We calculate the band gap on the k-point mesh and net spin moment per atom of 9 crystals of three elements. We use PBE+U and run the calculations in VASP 6.6.1. The table below shows the results. A gap below 0.1 eV counts as zero.

| crystal | gap on the k-point mesh (eV) | net moment per atom (μB) |
|---|---|---|
| CoHgF5 (P2_1/c) | 1.7 | 0.000 |
| V3InO7 (P2_1/m) | 0.3 | 0.364 |
| CdCo7O8 (Cm) | 0.7 | 0.187 |
| EuHgCl4 (I4_1/a) | 0.9 | 1.167 |
| Gd2Ni12P7 (P-6) | 0.0 | 0.001 |
| Gd5Fe2B6 (R-3m) | 0.0 | 2.705 |
| GdHfMn4 (P6_3/mmc) | 0.0 | 0.587 |
| Sr3MnO5 (I4/mcm) | 1.2 | 0.000 |
| Gd2Si2O7 (C2/m) | 4.5 | 1.273 |

We find no clear link between the band gap on the k-point mesh and the net spin moment per atom in these crystals.